**Calculated mean nearest-neighbour distance and maximum zone-centre phonon frequency without LO shift for crystals of space group Pmm2**

This brief covers 8 crystals of space group Pmm2. The mean nearest-neighbour distance and maximum zone-centre phonon frequency without LO shift in the table come from my SevenNet-l3i5 calculations in SevenNet 0.13.0. Mean atomic masses come from the chemical formulas and are not part of the computed results.

| crystal | mean nearest-neighbour distance (Å) | max. phonon at Γ, no LO shift (cm⁻¹) | mean atomic mass (u) |
|---|---|---|---|
| MnFe2Ni5Pd4 | 2.5440 | 308.29 | 73.8 |
| RhRu11 | 2.6589 | 236.30 | 101.2 |
| Cd4Te3S | 2.7289 | 229.46 | 108.1 |
| TiPbSeO2 | 2.1639 | 785.30 | 73.2 |
| BaSrZrTiO6 | 2.1269 | 749.92 | 46.0 |
| Ti6TaNbSi8 | 2.6072 | 346.47 | 49.1 |
| BaZr2GeO6 | 2.1394 | 680.19 | 48.8 |
| HfTi2Pb3O9 | 2.0340 | 704.36 | 69.3 |

- As a rule, the mean nearest-neighbour distance is smaller where the maximum zone-centre phonon frequency without LO shift is higher, with some exceptions.
- I note an exception in TiPbSeO2 and HfTi2Pb3O9. The maximum zone-centre phonon frequency without LO shift is 785.30 cm⁻¹ for TiPbSeO2 and 704.36 cm⁻¹ for HfTi2Pb3O9, and the mean nearest-neighbour distance is 2.1639 Å and 2.0340 Å, so the mean nearest-neighbour distance of TiPbSeO2 is larger.
- I find the largest mean nearest-neighbour distance for Cd4Te3S (2.7289 Å) and the smallest for HfTi2Pb3O9 (2.0340 Å).